We calculated the band gap, density and volume per atom for 9 crystals that contain scandium with r2SCAN in VASP. The results are given in the table.

```
crystal,structure,band gap (eV),density (g/cm³),volume per atom (Å³)
LuScTa2O8,P2,4.7,8.2,12.0
YScAl2O6,P2_1/c,3.9,4.1,11.5
YScO3,cubic perovskite,2.9,4.7,12.7
KScS2,R-3m,2.1,2.7,23.1
Y3Sc2Ga3N8,Cm,1.8,5.5,12.8
YSc6InN8,C2/m,0.8,5.0,12.1
ScAu3,P6_3/mmc,0.0,14.6,18.1
Sc7Ti,P-6m2,0.0,3.2,23.8
ScOs2,P6_3/mmc,0.0,14.2,16.5
```

The 3 crystals that contain oxygen had a mean band gap of 3.8 eV, against 0.8 eV for the rest. When the crystals were compared by band gap and by volume per atom, a larger band gap was mostly matched by a smaller volume per atom. This did not hold for KScS2 and YSc6InN8. Although the band gap was larger for KScS2 (2.1 eV) than for YSc6InN8 (0.8 eV), the volume per atom of KScS2 (23.1 Å³) was larger than that of YSc6InN8 (12.1 Å³).